This table holds band gaps of 11 crystals that contain phosphorus. None of it is measured. I calculated everything with PBE+D3(BJ) in PySCF. All structures had been relaxed with PBEsol first. The mean atomic mass is not computed. I derived it from the formula.

```
crystal,structure,mean atomic mass (u),band gap (eV)
In3SbAsP,P3m1,95.4,0.00
AsP,R3m,52.9,0.00
BP,zinc blende,20.9,1.29
AlGa2P3,P3m1,43.2,1.62
Ga2AsP,P-4m2,61.3,1.08
AlP,zinc blende,29.0,1.63
Al2AsP,Pmc2_1,40.0,1.75
Al4SbAs2P,R3m,51.3,0.49
In3Sb2P,Imm2,103.2,0.00
InP,zinc blende,72.9,0.62
AlBP2,P-4m2,24.9,0.66
```

The mean atomic mass and the band gap tend to move in opposite directions here. AlGa2P3 and AlBP2 go against this. AlGa2P3 has the higher mean atomic mass (43.2 u against 24.9 u), yet its band gap is larger: 1.62 eV against 0.66 eV.

A further case is Al2AsP and BP. Al2AsP has a higher mean atomic mass than BP (40.0 u vs. 20.9 u), while its band gap is larger (1.75 eV vs. 1.29 eV). Mean band gap: 0.16 eV for the 3 crystals that contain antimony, 1.08 eV for the rest.